For 6 crystals of the WC type, I calculated the density of states near the Fermi level, lattice parameter c and mean nearest-neighbour distance with PBE+D2 in Quantum ESPRESSO 7.5, and the results are in the table below.

\begin{tabular}{lrrr}
\hline
crystal & DOS within 0.2 eV of the Fermi level (states/eV per atom) & c (Å) & mean nearest-neighbour distance (Å) \\
\hline
NiPd & 1.9 & 4.15 & 2.586 \\
CoPd & 1.0 & 4.18 & 2.596 \\
FePd & 0.9 & 4.28 & 2.646 \\
MoN & 0.5 & 2.82 & 2.167 \\
MoP & 0.4 & 3.18 & 2.451 \\
LiPd & 0.3 & 4.02 & 2.567 \\
\hline
\end{tabular}

The largest lattice parameter c belongs to FePd (4.28 Å), while MoN has the smallest (2.82 Å). Ranking by mean nearest-neighbour distance and ranking by lattice parameter c give the same list, with no exceptions.